# On the c-axis lattice thermal conductivity at 300 K and mean nearest-neighbour distance of crystals of space group R-3m

In the table that follows, 17 crystals of space group R-3m are listed together with their c-axis lattice thermal conductivity at 300 K and mean nearest-neighbour distance, as calculated with PET-OMAD-S in UPET. The column of mean atomic masses is derived from the formulae and does not depend on the calculations.

| crystal | mean atomic mass (u) | c-axis lattice thermal conductivity at 300 K (W/(m K)) | mean nearest-neighbour distance (Å) |
|---|---|---|---|
| B | 10.8 | 156 | 1.72 |
| B6O | 11.6 | 169 | 1.57 |
| Al4C3 | 20.6 | 19 | 1.97 |
| ScAlN2 | 25.0 | 23 | 2.11 |
| ScAl2GaN4 | 28.1 | 7 | 2.08 |
| NaCoO2 | 28.5 | 11 | 2.02 |
| Mg3ZnGe2O8 | 29.4 | 17 | 1.87 |
| Sc3GaN4 | 32.6 | 5 | 2.20 |
| Mg3ZnS4 | 33.3 | 2 | 2.56 |
| Sc3InN4 | 38.2 | 7 | 2.24 |
| RbScO2 | 40.6 | 6 | 2.32 |
| Ca2AsBr | 58.7 | 1 | 2.94 |
| K4HgP2 | 59.8 | 1 | 2.89 |
| InAgO2 | 63.7 | 15 | 2.09 |
| NaTlO2 | 64.8 | 4 | 2.35 |
| CsInS2 | 78.0 | 2 | 2.85 |
| KBiTe2 | 125.8 | 1 | 3.23 |

A tendency is seen for the mean nearest-neighbour distance to decrease as the c-axis lattice thermal conductivity at 300 K increases: crystals with a higher c-axis lattice thermal conductivity at 300 K mostly show a smaller mean nearest-neighbour distance. The tendency does not hold for ScAlN2 and NaCoO2. Here ScAlN2 has the higher c-axis lattice thermal conductivity at 300 K (23 W/(m K), against 11 W/(m K) for NaCoO2), but its mean nearest-neighbour distance, 2.11 Å, is larger than the 2.02 Å found for NaCoO2.